## Results for films with (111) faces: electron affinity and minimum direct gap

In GPAW 26.7.0, we ran PBEsol calculations on 15 films with (111) faces. The table holds the resulting electron affinity and minimum direct gap.

```
crystal,crystal structure,film,electron affinity (eV),minimum direct gap (eV)
Na4Ag2S3(111),–,"11 Å, Ag at the surface",4.72,0.69
CaClF(111),–,"8 Å, F at the surface",1.55,5.02
Ge4F(111),–,"13 Å, H-capped, F at the surface",6.88,0.20
Cs2SnBr6(111),Fm-3m,12.5 Å,4.73,1.54
Ag2O(111),Pn-3m,8.1 Å,4.56,0.60
Ge(111),diamond,"13.1 Å, H-capped",4.06,0.34
Mg2Ge(111),antifluorite,14.7 Å,2.93,0.81
Ca2OsH6(111),Fm-3m,12.4 Å,1.20,2.69
Si3H(111),–,"9 Å, H-capped, H at the surface",3.78,1.75
Si3Cl(111),–,"9 Å, H-capped, Cl at the surface",4.86,1.45
CaBrCl(111),–,"8 Å, Br at the surface",2.54,4.92
Ge4Cl(111),–,"13 Å, H-capped, Cl at the surface",5.65,0.22
Rb2SnBr6(111),Fm-3m,12.3 Å,4.91,1.41
Ge4Br(111),–,"13 Å, H-capped, Br at the surface",5.23,0.19
Si(111),diamond,"18.8 Å, H-capped",3.96,1.57
```

In most cases, the crystals whose minimum direct gap is larger are those whose electron affinity is smaller. Not every pair fits. Take Si3Cl(111) (minimum direct gap 1.45 eV, electron affinity 4.86 eV) and Ge(111) (minimum direct gap 0.34 eV, electron affinity 4.06 eV): Si3Cl(111) has the larger minimum direct gap, yet its electron affinity is larger. Likewise, Cs2SnBr6(111) has a larger minimum direct gap than Mg2Ge(111) (1.54 eV and 0.81 eV), although the electron affinity of Cs2SnBr6(111), 4.73 eV, is larger than the 2.93 eV found for Mg2Ge(111).